The table below collects the formation energy and product of resistivity and mean free path for 9 crystals that contain germanium, computed with PBEsol in the unnamed plane-wave code. One column doesn't come from the calculations at all. The mean atomic mass follows directly from each formula.

```
crystal	formation energy (eV/atom)	resistivity × mean free path (×10⁻¹⁶ Ω m²)	mean atomic mass (u)
Ni3Ge (Cu3Au type)	-0.342	25.42	62
PtSiGe (half-Heusler)	-0.060	8.74	99
TiIrRuGe (P4mm)	-0.506	11.71	103
NbWGe4 (P4/mmm)	-0.214	19.25	95
InGe (CsCl type)	0.193	6.19	94
Ni2Ru2SiGe (P4mm)	-0.292	10.62	70
SiGe2 (fluorite)	0.340	5.88	58
TiMoGe4 (P4/mmm)	-0.318	15.02	72
Ir2SiGe (Heusler)	-0.129	6.07	121
```

Broadly, crystals with a larger product of resistivity and mean free path have a lower formation energy, though not every pair follows this. Take NbWGe4 and TiIrRuGe, though. The product of resistivity and mean free path of NbWGe4 is larger, 19.25 ×10⁻¹⁶ Ω m² to 11.71 ×10⁻¹⁶ Ω m², but its formation energy, at -0.214 eV/atom, is higher than the -0.506 eV/atom of TiIrRuGe. The 4 crystals that contain silicon have a mean product of resistivity and mean free path of 7.83 ×10⁻¹⁶ Ω m², and the rest a mean of 15.52 ×10⁻¹⁶ Ω m².